# Exercise: comparing change in volume per atom, substitution energy and distance to the site's neighbours across cobalt-doped crystals

The table below lists the change in volume per atom, substitution energy and distance to the site's neighbours of 16 cobalt-doped crystals, all calculated with PET-OMat-S in UPET.

```
crystal   crystal structure                                                               defect  change in volume (%)  substitution energy (eV)  mean distance to neighbours (Å)
AlCu                 P4/mmm  Co-doped, +1.5% biaxial strain in the (001) plane, cell of 32 atoms                -1.413                     -1.15                            2.724
CuS2                   Pa-3                                           Co-doped, cell of 24 atoms                -1.935                     -0.94                            2.295
MnAlFeAu              F-43m                                           Co-doped, cell of 32 atoms                -2.426                     -0.40                            2.475
LaFeSi               P4/nmm                                           Co-doped, cell of 24 atoms                -0.357                     -0.33                            2.335
NiPd                WC type                                           Co-doped, cell of 36 atoms                 0.021                     -0.02                            2.646
Ni5Te8                P-3m1                                           Co-doped, cell of 26 atoms                 0.571                     -0.01                            2.610
NiPtSi2                P4mm                                           Co-doped, cell of 32 atoms                -1.766                      0.08                            2.368
FeNi4                  I4/m                                           Co-doped, cell of 30 atoms                 0.057                      0.11                            2.488
FePd                   R-3m                                           Co-doped, cell of 32 atoms                -0.232                      0.11                            2.681
Ti                      hcp                                           Co-doped, cell of 36 atoms                -1.235                      0.36                            2.848
MnAl12                 Im-3                                           Co-doped, cell of 52 atoms                -0.080                      0.36                            2.684
ScNiSb         half-Heusler                                           Co-doped, cell of 24 atoms                -0.074                      0.42                            2.610
CuPd              CsCl type                                           Co-doped, cell of 32 atoms                 0.014                      0.56                            2.589
IrRu5                   R32                                           Co-doped, cell of 24 atoms                -1.085                      0.60                            2.665
Si2Ge                    Cm                                           Co-doped, cell of 24 atoms                -1.270                      1.70                            2.261
GaInN2                P-4m2    Co-doped, −2% biaxial strain in the (001) plane, cell of 32 atoms                -0.074                      2.83                            1.978
```

Comparing the distance to the site's neighbours and the change in volume per atom column, we find no clear trend between them. Look at Co-doped MnAlFeAu (distance to the site's neighbours 2.475 Å, change in volume per atom -2.426 %) and Co-doped FeNi4 (distance to the site's neighbours 2.488 Å, change in volume per atom 0.057 %): close in the one, clearly apart in the other.

We consider neutral defects only, with energies given for atoms exchanged with the pure elements.